Crystals that contain barium: formation energy, elastic constant C12 and elastic constant C13

Using PET-OMAD-S in UPET, we calculated the formation energy, elastic constant C12 and elastic constant C13 of 9 crystals that contain barium, and the results are listed below. Keep in mind that a calculation like this cannot show whether each crystal can be made. Some are known only on paper.

| crystal | formation energy (eV/atom) | C12 (GPa) | C13 (GPa) |
|---|---|---|---|
| BaIr2P2 (I4/mmm) | −0.87 | 92.8 | 54 |
| BaLaSi4 (P6/mmm) | −0.51 | 59.5 | 37 |
| Ba3Lu2S6 (I4/mmm) | −1.99 | 50.8 | 30 |
| BaLaAl2Si2 (P6/mmm) | −0.37 | 43.6 | 25 |
| BaSrHgP2 (P3m1) | −0.74 | 38.6 | 28 |
| BaHg2As2 (I4/mmm) | −0.44 | 35.2 | 44 |
| BaAl4 (I4/mmm) | −0.22 | 33.3 | 33 |
| Ba3AgN (P6_3/mmc) | −0.30 | 19.8 | 7 |
| K2Ba3Sr2Ca (R3m) | 0.11 | 5.8 | 4 |

A higher formation energy mostly comes with a lower elastic constant C12 in this table, though not in every case. Exceptions exist. For BaIr2P2, the formation energy is −0.87 eV/atom and the elastic constant C12 92.8 GPa, for Ba3Lu2S6 they are −1.99 eV/atom and 50.8 GPa, so the formation energy of BaIr2P2 is higher while its elastic constant C12 is higher.